This table covers 10 crystals that contain copper. For each one it gives the density of states near the Fermi level and mean nearest-neighbour distance. We calculated these with r2SCAN, using VASP.

```
crystal     structure  DOS within 0.2 eV of the Fermi level (states/eV per atom)  mean nearest-neighbour distance (Å)
CuO          wurtzite                                                        1.1                                1.906
Cu3Se2        P-42_1m                                                        0.8                                2.435
CuIr              P-1                                                        1.2                                2.435
RbCu4S3        P4/mmm                                                        0.5                                2.456
Al6Cu2Ru       I4/mmm                                                        0.4                                2.492
MgAl2Cu          Cmcm                                                        0.3                                2.519
CuMo           P4/mmm                                                        0.7                                2.575
BaCuRuAs2       I-4m2                                                        0.7                                2.635
TiCu          WC type                                                        1.1                                2.697
Ti3Cu      Cu3Au type                                                        1.6                                2.802
```

The largest mean nearest-neighbour distance belongs to Ti3Cu, with 2.802 Å. The smallest mean nearest-neighbour distance belongs to CuO, with 1.906 Å. There is no clear trend between density of states near the Fermi level and mean nearest-neighbour distance in this set of crystals.